Here you find 18 crystals that contain phosphorus. For each of them, the estimated Vickers hardness and elastic constant C44 were calculated with SevenNet-0 in SevenNet, and the table shows the results.

| crystal | estimated Vickers hardness (GPa) | C44 (GPa) |
|---|---|---|
| B2AsP (P-4m2) | 8.99 | 82 |
| Ga4PN3 (P-43m) | 6.20 | 51 |
| GaB4AsP4 (R3m) | 7.38 | 44 |
| Al5AsP4 (I-4m2) | 4.96 | 41 |
| AlP (zinc blende) | 4.63 | 39 |
| Ga4As3P (P-43m) | 4.37 | 34 |
| GaBP2 (R3m) | 5.76 | 34 |
| Ga5AsP4 (I-4m2) | 4.33 | 34 |
| GaIn3P4 (P-43m) | 4.16 | 30 |
| AlIn2As2P (I-4m2) | 3.84 | 29 |
| Ga5InP6 (R3) | 4.60 | 28 |
| In5As2P3 (I-4m2) | 3.71 | 27 |
| Ga2AsP (R3m) | 4.30 | 26 |
| AlGa3In2P6 (P3m1) | 4.33 | 25 |
| Al7Sb2As2P3 (R3m) | 3.85 | 19 |
| In4SbAsP2 (P-42m) | 2.43 | 18 |
| Ga5Sb2As2P (R3m) | 2.80 | 14 |
| In2BAs2P (I-4m2) | 1.68 | 5 |

If you compare the estimated Vickers hardness and the elastic constant C44 column, you will see that a higher estimated Vickers hardness mostly goes with a higher elastic constant C44. One exception is AlGa3In2P6, whose estimated Vickers hardness of 4.33 GPa is higher than the 3.84 GPa of AlIn2As2P, whilst its elastic constant C44, 25 GPa, is lower than 29 GPa. The 3 crystals that contain antimony have a mean estimated Vickers hardness of 3.03 GPa, the others one of 4.88 GPa. The estimated Vickers hardness ranges from 1.68 GPa for In2BAs2P to 8.99 GPa for B2AsP.